**Minimum direct gaps of crystals of three elements**

Calculations with LAK in VASP provide the minimum direct gaps of 14 crystals of three elements, which are given in the table below. Before the present calculations, all structures were relaxed with PBE+D3(BJ). Unlike the other columns, the mean atomic mass is not calculated but taken from the formula.

```
crystal,structure,mean atomic mass (u),minimum direct gap (eV)
W2Te3Se,P3m1,138.2,1.050
ZrHfBr8,P2,90.9,3.241
MgSnO2,I4mm,43.8,2.577
WMoSe4,Pmmn,99.3,1.277
Sn3PbO4,Amm2,78.4,2.046
Ge2CO2,I-4m2,37.9,2.114
Ga2TeSe,P-3m1,86.5,1.141
Hg2SiO4,Fddd,70.5,1.947
LiAuI4,P2_1/c,118.6,0.902
ZrHf4Se10,P-3m1,106.3,1.417
CdSnO2,I4mm,65.8,1.196
WMo3S8,Pmm2,60.7,1.639
AlB7N8,Imm2,13.4,3.359
WSeS,P-6m2,98.3,0.311
```

The minimum direct gap ranges from 0.311 eV for WSeS to 3.359 eV for AlB7N8. In general, a larger minimum direct gap goes together with a lower mean atomic mass. ZrHfBr8 and WMo3S8 form an exception: with minimum direct gap values of 3.241 eV and 1.639 eV, the mean atomic mass of ZrHfBr8 (90.9 u) is higher than that of WMo3S8 (60.7 u). A mean minimum direct gap of 1.039 eV is found for the 5 crystals that contain selenium, compared with 2.113 eV for the rest.